**Calculated gap between filled and empty levels and maximum atomic spin moment for point defects in crystals that contain tin**

This page collects the calculated gap between filled and empty levels and maximum atomic spin moment of 6 point defects in crystals that contain tin, obtained with HSE06@PBE in GPAW. The structures were relaxed beforehand with PBE, a different method.

| crystal | crystal structure | defect | gap between filled and empty levels (eV) | max. spin moment of an atom (μB) |
|---|---|---|---|---|
| HfSnS4 | I-4 | Mo-doped, cell of 30 atoms | 0.532 | 1.295 |
| SnS2 | Fd-3m | Sn vacancy, cell of 47 atoms | 0.964 | 0.322 |
| Al2Ga2SnO8 | C2/m | 6.25% P | 1.923 | 0.301 |
| SnSe2 | I-42d | As-doped, cell of 30 atoms | 1.325 | 0.290 |
| SnF2 | P4_12_12 | In-doped, cell of 24 atoms | 1.327 | 0.290 |
| SnSiO4 | P2_1 | N-doped, cell of 24 atoms | 2.870 | 0.288 |

N-doped SnSiO4 has the largest gap between filled and empty levels in the table, 2.870 eV, and Mo-doped HfSnS4 the smallest gap between filled and empty levels, 0.532 eV. Crystals with a larger maximum atomic spin moment mostly have a smaller gap between filled and empty levels.

One exception is Al2Ga2SnO8 with 6.25% P compared with As-doped SnSe2: a larger maximum atomic spin moment (0.301 μB against 0.290 μB), but a larger gap between filled and empty levels (1.923 eV against 1.325 eV). With 0.290 μB and 0.288 μB, In-doped SnF2 and N-doped SnSiO4 are close in maximum atomic spin moment, while their gap between filled and empty levels is clearly apart (1.327 eV and 2.870 eV).